Computed Drude plasma energy, electron mean free path at 300 K and basal-plane phonon-limited resistivity at 300 K of crystals of space group P4/mmm

Each row of the table is one of 7 crystals of space group P4/mmm. The columns hold Drude plasma energy, electron mean free path at 300 K and basal-plane phonon-limited resistivity at 300 K, and these were computed in the unnamed code with PBEsol.

```
crystal	Drude plasma energy (eV)	electron mean free path at 300 K (nm)	basal-plane phonon-limited resistivity at 300 K (μΩ cm)
AuPd	6.58	40	2.54
Al3Cu2Ru	5.51	23	6.91
LiMg	7.02	16	6.73
ZrTiC2	3.35	14	20.91
ScHfN2	6.91	12	9.32
IrRu	10.04	7	5.96
TiAl2Co	4.44	7	15.65
```

The highest Drude plasma energy in this set belongs to IrRu, and the lowest Drude plasma energy belongs to ZrTiC2. Their values are 10.04 eV and 3.35 eV. Most crystals with a higher basal-plane phonon-limited resistivity at 300 K have a lower Drude plasma energy. This is a tendency, not a strict rule. The tendency does not hold everywhere. Take LiMg and AuPd. The basal-plane phonon-limited resistivity at 300 K of LiMg is 6.73 μΩ cm and that of AuPd is 2.54 μΩ cm, so LiMg has the higher basal-plane phonon-limited resistivity at 300 K. Even so, the Drude plasma energy of LiMg is higher than that of AuPd, 7.02 eV compared with 6.58 eV.